Aluminium-doped crystals that contain sulfur: calculated substitution energy, distance to the site's neighbours and change in volume per atom

For 11 aluminium-doped crystals that contain sulfur I computed the substitution energy, distance to the site's neighbours and change in volume per atom with MACE-MPA-0. The calculations were carried out in MACE, and the table summarizes the results.

| crystal | crystal structure | defect | substitution energy (eV) | mean distance to neighbours (Å) | change in volume (%) |
|---|---|---|---|---|---|
| Cd3HgSeS3 | R3m | Al-doped, cell of 32 atoms | -1.6 | 2.359 | -1.44 |
| Zn2CdS3 | P3m1 | Al-doped, cell of 24 atoms | -0.9 | 2.280 | -3.16 |
| Sn4Se3S5 | R3m | Al-doped, cell of 24 atoms | -0.9 | 2.535 | -1.71 |
| ZnCo2S4 | spinel | Al-doped, cell of 28 atoms | -0.6 | 2.301 | -0.34 |
| Zn3Cd3Se2S4 | P3m1 | Al-doped, cell of 36 atoms | -0.5 | 2.391 | -0.88 |
| MnZnS2 | Cm | Al-doped, cell of 32 atoms | -0.5 | 2.304 | 0.05 |
| MgZn2S3 | R3m | Al-doped, cell of 48 atoms | -0.5 | 2.309 | -0.61 |
| Zn3Hg3Te2Se3S | P31m | Al-doped, cell of 36 atoms | -0.1 | 2.542 | 0.49 |
| Pb5Se4S | R-3m | Al-doped, cell of 30 atoms | 0.2 | 2.697 | -2.36 |
| ThSiS | I4/mmm | Al-doped, cell of 30 atoms | 0.6 | 2.940 | 0.51 |
| HfSnS4 | Imma | Al-doped, cell of 24 atoms | 2.6 | 2.467 | -2.60 |

Knowing the substitution energy of a crystal here gives no clear indication of its change in volume per atom.

I considered neutral defects only, with energies given relative to the pure elements as the reservoirs for added or removed atoms.